## Results for sheets that contain tellurium: energy above the bulk and work function

The table lists energy above the bulk and work function for 9 sheets that contain tellurium, calculated with rev-vdW-DF2 in Quantum ESPRESSO.

```
crystal            form  energy above the bulk (J/m²)  work function (eV)
Ni2SbTe2       2 layers                         0.563               4.887
ZrHfTe2S2  single layer                         0.332               5.193
PtTeSe         3 layers                         0.575               5.267
Ga2TeSe2       2 layers                         0.302               5.497
HgPbTe2        2 layers                         0.288               5.359
VMoTe4         2 layers                         0.427               5.146
ZrTiTe4        2 layers                         0.422               5.090
NbWTe4     single layer                         0.401               5.190
CoTe2          4 layers                         0.663               5.059
```

The work function spans from 4.887 eV for Ni2SbTe2 to 5.497 eV for Ga2TeSe2. Where the energy above the bulk is higher, the work function is usually smaller. This does not hold for PtTeSe and ZrTiTe4. Although PtTeSe has the higher energy above the bulk (0.575 J/m² against 0.422 J/m²), its work function of 5.267 eV is larger than the 5.090 eV of ZrTiTe4.